**Table of crystals of space group P4/mmm that contain sulfur: density of states near the Fermi level, mean nearest-neighbour distance and density**

Below, the density of states near the Fermi level, mean nearest-neighbour distance and density of 7 crystals of space group P4/mmm that contain sulfur are shown. These values were obtained from SCAN calculations in VASP. The mean atomic mass is not a result of the calculations. It follows from the formula.

| crystal | DOS within 0.2 eV of the Fermi level (states/eV per atom) | mean nearest-neighbour distance (Å) | mean atomic mass (u) | density (g/cm³) |
|---|---|---|---|---|
| Hg2TeS | 0.4 | 2.89 | 140 | 9.61 |
| Ga2TeS | 0.3 | 2.77 | 75 | 5.77 |
| Al2TeS | 0.3 | 2.76 | 53 | 4.16 |
| GaInS2 | 0.3 | 2.70 | 62 | 5.13 |
| KCu4S3 | 0.4 | 2.43 | 49 | 4.73 |
| NbSF2 | 0.5 | 2.13 | 41 | 3.41 |
| SiH2S | 0.2 | 1.80 | 16 | 2.13 |

The mean atomic mass and the mean nearest-neighbour distance tend to rise together. A higher mean atomic mass is mostly found with a larger mean nearest-neighbour distance. Against this tendency, the mean nearest-neighbour distance of GaInS2 (2.70 Å) is smaller than that of Al2TeS (2.76 Å), although GaInS2 has a higher mean atomic mass (62 u against 53 u).